**A table of mean nearest-neighbour distance and density for crystals of space group I4/mmm**

In this example, UPET and PET-OMAD-S were used to calculate the mean nearest-neighbour distance and density for 13 crystals of space group I4/mmm, and the results are collected in the table below. The mean atomic mass in the table is not a calculated result. It follows directly from the chemical formula.

| crystal | mean nearest-neighbour distance (Å) | density (g/cm³) | mean atomic mass (u) |
|---|---|---|---|
| Ca2CuCl2O2 | 2.304 | 3.747 | 35.23 |
| Sr2TiBr2N2 | 2.433 | 4.965 | 58.70 |
| ZrTi2 | 2.868 | 5.597 | 62.32 |
| Sc2InN3 | 2.207 | 5.869 | 41.13 |
| Sr2Cu6P5 | 2.467 | 5.926 | 54.72 |
| Ti2Cd | 2.804 | 6.549 | 69.38 |
| In3Sb2P | 2.801 | 6.799 | 103.16 |
| Zr3Hf2Se10 | 2.803 | 6.918 | 94.69 |
| CaRh2Ge2 | 2.578 | 7.430 | 78.23 |
| SrRu2As2 | 2.596 | 7.673 | 87.92 |
| TaNb2C3 | 2.210 | 10.133 | 67.13 |
| MgReBiSb | 2.907 | 10.251 | 135.31 |
| Au2Sn | 2.846 | 14.697 | 170.88 |

The largest mean nearest-neighbour distance belongs to MgReBiSb, at 2.907 Å. At the other end sits Sc2InN3, whose mean nearest-neighbour distance of 2.207 Å is the smallest in the table. One trend stands out: when the mean nearest-neighbour distance is larger, the mean atomic mass is in most cases higher too. Exceptions do occur, such as ZrTi2 compared with In3Sb2P. With 2.868 Å against 2.801 Å, ZrTi2 has the larger mean nearest-neighbour distance, but its mean atomic mass (62.32 u) is lower than that of In3Sb2P (103.16 u).